For 14 crystals that contain oxygen, unnamed-code calculations at the PBEsol+U level give the minimum optical phonon frequency, effective electron mass and minimum direct gap shown below.

| crystal | structure | min. optical phonon at Γ (cm⁻¹) | electron mass (mₑ) | minimum direct gap (eV) |
|---|---|---|---|---|
| TiSiO4 | Cmmm | 161.85 | 0.894 | 1.43 |
| LiScO2 | P6_3/mmc | -131.06 | 0.567 | 3.78 |
| LiScO2 | R-3m | -131.19 | 0.567 | 3.84 |
| BaCaZr2O6 | Fm-3m | -194.44 | 0.494 | 3.23 |
| SnSiO4 | F-43m | -120.50 | 0.483 | 2.97 |
| BaCaHf2O6 | Fm-3m | -188.16 | 0.480 | 3.61 |
| Sr2HfGeO6 | Fm-3m | -103.16 | 0.367 | 4.57 |
| ScAuO2 | R-3m | 111.22 | 0.352 | 1.79 |
| ZrTiPb2O6 | Pmm2 | 40.46 | 0.315 | 2.71 |
| Ba2ZrSnO6 | P4/mmm | 83.47 | 0.314 | 2.64 |
| HfTiPb2O6 | P4mm | 36.14 | 0.310 | 2.77 |
| Mg3Zn2CdO6 | P31m | 111.52 | 0.238 | 1.56 |
| AlInCdO4 | R3m | 68.67 | 0.219 | 1.12 |
| KLaSn2O6 | P4/mmm | 39.53 | 0.210 | 2.05 |

The largest minimum direct gap belongs to Sr2HfGeO6 (4.57 eV), the smallest to AlInCdO4 (1.12 eV). The minimum optical phonon frequency is mostly lower where the minimum direct gap is larger. Sr2HfGeO6 and BaCaZr2O6 break the pattern. The minimum direct gap of Sr2HfGeO6 is larger (4.57 eV against 3.23 eV), but its minimum optical phonon frequency is higher (-103.16 cm⁻¹ against -194.44 cm⁻¹). Any negative value in the table is an imaginary frequency, which shows that the structure is not stable in this form. Some of these crystals exist only on paper, and calculations like these do not show which can be made.